The table lists the mean nearest-neighbour distance and surface energy of 17 films that contain arsenic, calculated with PET-OMat-S in UPET.

```json
[
  {"crystal": "Al3Ga2AsP4(11-20)", "crystal structure": "R3m", "film": "7.9 Å", "mean nearest-neighbour distance (Å)": 2.36, "surface energy (J/m²)": 0.8},
  {"crystal": "LiMnAsO4(100)", "crystal structure": "I-4", "film": "12.4 Å", "mean nearest-neighbour distance (Å)": 1.80, "surface energy (J/m²)": 0.6},
  {"crystal": "Ga2AsP(110)", "crystal structure": "I-42d", "film": "17.7 Å", "mean nearest-neighbour distance (Å)": 2.40, "surface energy (J/m²)": 0.6},
  {"crystal": "Ga4InAs5(100)", "crystal structure": "Imm2", "film": "8.3 Å", "mean nearest-neighbour distance (Å)": 2.49, "surface energy (J/m²)": 0.5},
  {"crystal": "SrFe2As2(101)", "crystal structure": "I4/mmm", "film": "11.1 Å", "mean nearest-neighbour distance (Å)": 2.50, "surface energy (J/m²)": 0.9},
  {"crystal": "Ga3AlAs4(11-20)", "crystal structure": "P3m1", "film": "4.0 Å", "mean nearest-neighbour distance (Å)": 2.42, "surface energy (J/m²)": 0.5},
  {"crystal": "Ta2Mo2AsP3(010)", "crystal structure": "Cm", "film": "6.6 Å", "mean nearest-neighbour distance (Å)": 2.45, "surface energy (J/m²)": 2.2},
  {"crystal": "AlTlAsP(010)", "crystal structure": "Pm", "film": "10.4 Å", "mean nearest-neighbour distance (Å)": 2.46, "surface energy (J/m²)": 0.4},
  {"crystal": "Ga3In2As5(100)", "crystal structure": "C2", "film": "13.8 Å", "mean nearest-neighbour distance (Å)": 2.55, "surface energy (J/m²)": 0.7},
  {"crystal": "GaAs(001)", "crystal structure": "Pa-3", "film": "6.9 Å", "mean nearest-neighbour distance (Å)": 2.46, "surface energy (J/m²)": 0.2},
  {"crystal": "MgGeAs2(010)", "crystal structure": "Pna2_1", "film": "12.6 Å", "mean nearest-neighbour distance (Å)": 2.48, "surface energy (J/m²)": 0.5},
  {"crystal": "BeGeAsP(11-20)", "crystal structure": "R3m", "film": "5.6 Å", "mean nearest-neighbour distance (Å)": 2.23, "surface energy (J/m²)": 0.8},
  {"crystal": "AlFe6AsN2(100)", "crystal structure": "I-42m", "film": "5.2 Å", "mean nearest-neighbour distance (Å)": 1.93, "surface energy (J/m²)": 1.6},
  {"crystal": "Hf3As2S3(10-10)", "crystal structure": "P-62m", "film": "12.4 Å", "mean nearest-neighbour distance (Å)": 2.49, "surface energy (J/m²)": 1.2},
  {"crystal": "Ta2AsP(010)", "crystal structure": "Imm2", "film": "3.4 Å", "mean nearest-neighbour distance (Å)": 2.47, "surface energy (J/m²)": 1.8},
  {"crystal": "ScPd7As2(100)", "crystal structure": "I4/mmm", "film": "8.0 Å", "mean nearest-neighbour distance (Å)": 2.55, "surface energy (J/m²)": 1.2},
  {"crystal": "Ga5As3P2(11-20)", "crystal structure": "R3m", "film": "8.0 Å", "mean nearest-neighbour distance (Å)": 2.40, "surface energy (J/m²)": 0.6}
]
```

In this table, the mean nearest-neighbour distance and the surface energy show no clear relation. AlTlAsP(010) and Ta2AsP(010) have nearly the same mean nearest-neighbour distance (2.46 Å and 2.47 Å) but clearly different surface energies (0.4 J/m² and 1.8 J/m²).